Calculated effective hole mass, effective electron mass and minimum direct gap for crystals that contain zinc

The table lists the effective hole mass, effective electron mass and minimum direct gap of 6 crystals that contain zinc, calculated with WC in FLEUR. The structures come from a prior relaxation with PBEsol. We obtain the mean atomic mass from the formula, not from the calculations.

| crystal | hole mass (mₑ) | mean atomic mass (u) | electron mass (mₑ) | minimum direct gap (eV) |
|---|---|---|---|---|
| ZnO (wurtzite) | 0.40 | 41 | 0.132 | 0.702 |
| ZnO (zinc blende) | 0.34 | 41 | 0.116 | 0.606 |
| MgZnSe2 (P-4m2) | 0.34 | 62 | 0.136 | 1.708 |
| MgZn2Se3 (P3m1) | 0.28 | 65 | 0.111 | 1.407 |
| ZnSe (zinc blende) | 0.21 | 72 | 0.089 | 1.207 |
| ZnTe (zinc blende) | 0.18 | 96 | 0.081 | 1.202 |

The effective hole mass ranges from 0.18 mₑ for ZnTe to 0.40 mₑ for ZnO (wurtzite). The table shows a tendency for the mean atomic mass to decrease as the effective hole mass increases.